Ionisation energy, electron affinity and band gap of films that contain caesium

Below are the calculated ionisation energy, electron affinity and band gap of 10 films that contain caesium. The calculations used HSE06 as implemented in VASP. The calculations start from structures that had previously been relaxed with PBEsol.

```
crystal             crystal structure                    film  ionisation energy (eV)  electron affinity (eV)  band gap (eV)
Cs2GeCl6(111)                   Fm-3m                  11.8 Å                    7.54                    3.84            3.7
Cs2TiCl6(111)                   Fm-3m                  17.6 Å                    7.55                    3.85            3.7
Cs2WBr2Cl4(110)                     –  7 Å, Br at the surface                    4.82                    4.35            0.5
CsKZn2P2(11-20)                     –  8 Å, Cs at the surface                    3.40                    1.44            2.0
Cs2PtH2Br4(110)                     –   8 Å, H at the surface                    6.31                    2.61            3.7
CsCl(110)                   rock salt                  14.6 Å                    6.45                    1.02            5.4
CsTmS2(11-20)                    R-3m                   4.0 Å                    5.65                    2.15            3.5
Cs2PtBr4F2(110)                     –   8 Å, F at the surface                    6.80                    3.90            2.9
Cs2PtI2Br4(110)                     –   8 Å, I at the surface                    6.29                    4.55            1.7
CsRb3CuIrC4(11-20)               P3m1                   5.5 Å                    1.41                    0.91            0.5
```

With ionisation energies of 6.31 eV and 6.29 eV, Cs2PtH2Br4(110) and Cs2PtI2Br4(110) are almost alike in this respect, but the band gap is 3.7 eV for Cs2PtH2Br4(110) and 1.7 eV for Cs2PtI2Br4(110). Crystals with a higher ionisation energy tend to have a larger band gap as well, though not in every case. The tendency does not hold for Cs2GeCl6(111) and CsCl(110). Although the ionisation energy of Cs2GeCl6(111) is higher (7.54 eV compared with 6.45 eV), its band gap of 3.7 eV is smaller than the 5.4 eV of CsCl(110).